The following table gives the effective hole mass and effective electron mass for 17 crystals that contain cadmium. The values are results of LDA calculations run in GPAW.

| crystal | structure | hole mass (mₑ) | electron mass (mₑ) |
|---|---|---|---|
| Ca2MgCdSi4O12 | C2 | 2.4 | 0.44 |
| Mg4CdO5 | Immm | 1.7 | 0.34 |
| Mg4ZnCdO6 | P-3m1 | 1.3 | 0.40 |
| In2CdS4 | spinel | 0.9 | 0.11 |
| MgZn2CdO4 | P-4m2 | 0.5 | 0.17 |
| Be2Cd2SeS3 | Pmm2 | 0.4 | 0.19 |
| CdPbTe2 | P3m1 | 0.4 | 0.29 |
| Zn3CdSeS3 | P3m1 | 0.4 | 0.13 |
| Y2CdSe4 | spinel | 0.3 | 0.13 |
| Al2CdTe4 | I-4 | 0.3 | 0.30 |
| Ga2CdSe4 | I-4 | 0.2 | 0.12 |
| Zn5CdTeSe3S2 | Cm | 0.2 | 0.10 |
| MgZnCdTe3 | P3m1 | 0.2 | 0.09 |
| Ga2CdTe4 | I-4 | 0.2 | 0.30 |
| ZnCdTe2 | P3m1 | 0.2 | 0.07 |
| ZnCdSi2As4 | I-4 | 0.2 | 0.07 |
| ZnCd5Te6 | P3m1 | 0.2 | 0.06 |

- Ordering the crystals by effective electron mass shows that the effective hole mass mostly follows. Those with a larger effective electron mass usually have a larger effective hole mass.
- A counterexample is provided by Ga2CdTe4 and In2CdS4. The former has the larger effective electron mass, 0.30 mₑ as opposed to 0.11 mₑ, but the smaller effective hole mass, 0.2 mₑ as opposed to 0.9 mₑ.
- The crystals Ca2MgCdSi4O12 and ZnCd5Te6 mark the two ends of the range in effective electron mass, with 0.44 mₑ and 0.06 mₑ, respectively.